### A table of lattice parameter a and formation energy for crystals of space group Fm-3m that contain beryllium

We calculated the lattice parameter a and formation energy of 11 crystals of space group Fm-3m that contain beryllium with PBE, using VASP, and collected the results in the table below. The mean atomic mass is not a calculated result. It follows from the formula.

| crystal | mean atomic mass (u) | a (Å) | formation energy (eV/atom) |
|---|---|---|---|
| Cr6Be15Cu8 | 32.95 | 10.405 | −0.02 |
| V6Mn8Be15 | 30.36 | 10.493 | −0.06 |
| Mn2Be6FeNi20 | 48.06 | 10.649 | −0.11 |
| Nb6Mn8Be15 | 39.04 | 10.870 | −0.13 |
| Zr6Be15Fe8 | 38.94 | 11.060 | −0.20 |
| Ti6Be15Co8 | 30.82 | 10.622 | −0.33 |
| Hf6Be15Co8 | 57.85 | 10.928 | −0.34 |
| Nb6Be15Ni8 | 40.07 | 10.708 | −0.38 |
| Ta6Be15Ni8 | 58.29 | 10.675 | −0.41 |
| Hf6Be15Ni8 | 57.78 | 10.950 | −0.41 |
| Hf6Be9Ga6Ni8 | 70.34 | 11.349 | −0.47 |

- The lattice parameter a mostly goes down as the formation energy goes up.
- Zr6Be15Fe8 and Ta6Be15Ni8 go against this. Zr6Be15Fe8 has the higher formation energy (−0.20 eV/atom against −0.41 eV/atom), yet its lattice parameter a is larger (11.060 Å against 10.675 Å).
- Crystals that contain hafnium (3 of them) average 11.076 Å in lattice parameter a, against 10.685 Å for the remainder.
- By lattice parameter a, Hf6Be9Ga6Ni8 comes out on top with 11.349 Å and Cr6Be15Cu8 at the bottom with 10.405 Å.